# Sheets that contain sulfur compared by energy above the bulk, effective electron mass and ionisation energy

For 7 sheets that contain sulfur, the table gives the energy above the bulk, effective electron mass and ionisation energy as calculated with r2SCAN+D3(BJ) in VASP.

```
crystal	form	energy above the bulk (J/m²)	electron mass (mₑ)	ionisation energy (eV)
GaS	2 layers	0.3	0.51	6.16
SnS2	5 layers	0.3	0.38	7.01
Hf3SeS5	3 layers	0.3	0.45	6.52
HfS2	3 layers	0.3	0.47	6.68
W3MoS8	single layer	0.5	0.35	5.96
MoS2	3 layers	0.5	0.44	5.53
WS2	3 layers	0.5	0.30	5.34
```

GaS has the largest effective electron mass in the table (0.51 mₑ), and WS2 has the smallest effective electron mass (0.30 mₑ). The data show a broad trend in which the effective electron mass is smaller where the energy above the bulk is higher. MoS2 departs from this trend: its energy above the bulk is higher than that of SnS2 (0.5 J/m² against 0.3 J/m²), yet its effective electron mass is larger (0.44 mₑ against 0.38 mₑ).